For 14 crystals that contain aluminium, the formation energy, volume per atom, maximum zone-centre phonon frequency without LO shift and density were calculated with MACE-MPA-0. The calculations were run in MACE 0.3.16, and the results are collected in the table below.

| crystal | structure | formation energy (eV/atom) | volume per atom (Å³) | max. phonon at Γ, no LO shift (cm⁻¹) | density (g/cm³) |
|---|---|---|---|---|---|
| Al2GaInSb4 | Pm | −0.144 | 31.351 | 287.93 | 4.8 |
| Sc2AlInN4 | P3m1 | −1.121 | 13.851 | 702.89 | 4.3 |
| TiAl3Ir2 | P-3m1 | −0.491 | 14.987 | 293.85 | 9.5 |
| Mn2Al2GaGe | P4mm | −0.198 | 14.943 | 302.05 | 5.7 |
| AlAuSeO | P4/nmm | −1.320 | 16.897 | 493.90 | 7.8 |
| AlAgSiS4 | I-4 | −0.708 | 22.443 | 488.35 | 3.1 |
| AlCoRuSn | P4mm | −0.262 | 14.340 | 294.74 | 8.8 |
| La2Y2Al2O9 | P3m1 | −3.094 | 13.215 | 685.57 | 5.5 |
| AlCuIr | P3m1 | −0.230 | 13.676 | 309.60 | 11.4 |
| Hf2Al3C2N3 | Imm2 | −0.904 | 10.444 | 722.68 | 8.0 |
| Al5Hg | P2/m | 0.104 | 17.825 | 237.78 | 5.2 |
| Al5Cu3Rh2 | Cm | −0.521 | 14.450 | 372.17 | 6.1 |
| Sr4Al2PN | Amm2 | −0.411 | 28.956 | 334.62 | 3.2 |
| Al3Ge | P6_3/mmc | 0.107 | 17.016 | 217.67 | 3.7 |

The formation energy and the maximum zone-centre phonon frequency without LO shift tend to move in opposite directions. The tendency does not hold for AlCuIr and TiAl3Ir2: AlCuIr has the higher formation energy, −0.230 eV/atom against −0.491 eV/atom, but a higher maximum zone-centre phonon frequency without LO shift, 309.60 cm⁻¹ against 293.85 cm⁻¹. Hf2Al3C2N3 and AlAuSeO likewise do not follow the tendency. With −0.904 eV/atom, Hf2Al3C2N3 has a higher formation energy than AlAuSeO, which reaches −1.320 eV/atom. The maximum zone-centre phonon frequency without LO shift of Hf2Al3C2N3 is nonetheless higher, at 722.68 cm⁻¹ against 493.90 cm⁻¹. The maximum zone-centre phonon frequency without LO shift ranges from 217.67 cm⁻¹ for Al3Ge to 722.68 cm⁻¹ for Hf2Al3C2N3. The 3 crystals that contain nitrogen have a mean maximum zone-centre phonon frequency without LO shift of 586.73 cm⁻¹. For the others, the mean is 362.15 cm⁻¹.